**Calculated density, formation energy and lattice parameter a for crystals of space group Pmmm that contain platinum**

The table lists 8 crystals of space group Pmmm that contain platinum. For each, it gives the density, formation energy and lattice parameter a. All values were calculated with PET-OMat-S in UPET.

```
crystal        density (g/cm³)  formation energy (eV/atom)  a (Å)
Cu3Pt3Si2               12.790                     -0.2889  3.819
Mn6CuPt5                12.824                     -0.2880  2.898
Fe2Ni2PdPt3             14.556                     -0.1812  3.795
MnCoNi3Pt3              13.947                     -0.1737  3.679
MnFeCo2Ni2Pt2           12.232                     -0.1657  3.635
Fe2CoNi4Pt              10.641                     -0.1211  3.607
CuPt3                   18.207                     -0.0737  2.764
Ni5Pt                   11.555                     -0.0219  2.593
```

Compare the lattice parameter a with the formation energy. Crystals with a larger lattice parameter a mostly have a lower formation energy. This is a tendency, not a rule. MnCoNi3Pt3 and Mn6CuPt5 break this trend. MnCoNi3Pt3 has the larger lattice parameter a of the two, 3.679 Å against 2.898 Å. Yet its formation energy is higher: -0.1737 eV/atom against -0.2880 eV/atom. Among these crystals, Cu3Pt3Si2 has the largest lattice parameter a. Ni5Pt has the smallest one. The lattice parameter a of Cu3Pt3Si2 is 3.819 Å. The lattice parameter a of Fe2Ni2PdPt3 is 3.795 Å, nearly the same. The formation energy is -0.2889 eV/atom for Cu3Pt3Si2 and -0.1812 eV/atom for Fe2Ni2PdPt3.